Using the unnamed code, we computed the volume per atom, lattice parameter b, lattice parameter c and density of 6 crystals of space group Cm that contain phosphorus at the HSE06 level. The results are listed in the table.

```
crystal     volume per atom (Å³)  b (Å)  c (Å)  density (g/cm³)
In2BAsP2                    20.9  3.800   5.65              5.0
GaIn2AsP2                   24.7  4.103   5.84              4.9
AlIn2AsP2                   24.6  4.107   5.82              4.4
In6Sb3PN2                   26.3  4.138   7.26              5.9
In6Sb3As2P                  31.2  4.449   7.71              5.5
In6Bi2Sb3P                  34.4  4.596   7.96              6.0
```

Of all entries, the lattice parameter b is largest for In6Bi2Sb3P, at 4.596 Å, and smallest for In2BAsP2, at 3.800 Å. The lattice parameter b and the volume per atom are positively correlated: where the lattice parameter b is larger, the volume per atom is usually larger too. For AlIn2AsP2 and GaIn2AsP2 the trend is reversed: AlIn2AsP2 has the larger lattice parameter b of the two (4.107 Å against 4.103 Å), while its volume per atom is smaller (24.6 Å³ against 24.7 Å³). Separating the 3 crystals that contain antimony from the rest gives mean values of the lattice parameter b of 4.394 Å and 4.003 Å, respectively.

Not every crystal treated here is necessarily one that can be made, since calculations of this kind do not show this, and some exist only on paper.